**Crystals that contain tantalum compared by Poisson's ratio and transverse speed of sound**

Using GPAW 26.7.0 and the LDA method, we computed the Poisson's ratio and transverse speed of sound for 14 crystals that contain tantalum, and the table gathers them in one place. One column is different in kind: the mean atomic mass is simply worked out from the formula of each crystal.

| crystal | Poisson's ratio | mean atomic mass (u) | transverse speed of sound (km/s) |
|---|---|---|---|
| Ta3InC (Pm-3m) | 0.455 | 134 | 1.2 |
| TaPt (Pmma) | 0.305 | 188 | 2.5 |
| TiTaGe2 (Amm2) | 0.367 | 94 | 2.2 |
| TaHg3 (Cu3Au type) | 0.341 | 196 | 1.7 |
| TaVF (Cm) | 0.324 | 84 | 2.5 |
| BaTaNO2 (P4/mmm) | 0.233 | 73 | 3.9 |
| TaPbNO2 (P4/mmm) | 0.279 | 87 | 3.2 |
| TaRh3 (Cu3Au type) | 0.258 | 122 | 3.5 |
| TiTaAl6 (Cmmm) | 0.181 | 49 | 4.5 |
| TaNbAs2 (Imm2) | 0.278 | 106 | 3.1 |
| ScTaO4 (I-4m2) | 0.362 | 48 | 3.0 |
| TaN (rock salt) | 0.335 | 97 | 3.0 |
| TiTaMo2 (Heusler) | 0.394 | 105 | 2.1 |
| TiTaC2 (P4/mmm) | 0.204 | 63 | 4.8 |

On the whole, the transverse speed of sound and the Poisson's ratio move in opposite directions: where the transverse speed of sound is higher, the Poisson's ratio is usually lower. The tendency does not hold everywhere. Compared with TaHg3, TiTaGe2 has a higher transverse speed of sound (2.2 km/s against 1.7 km/s) but a higher Poisson's ratio (0.367 against 0.341). A further exception appears with ScTaO4 and TaPt. The transverse speed of sound of ScTaO4 is higher, at 3.0 km/s compared with 2.5 km/s for TaPt, but its Poisson's ratio, 0.362, is higher than that of TaPt, which is 0.305. The transverse speed of sound ranges from 1.2 km/s for Ta3InC up to 4.8 km/s for TiTaC2.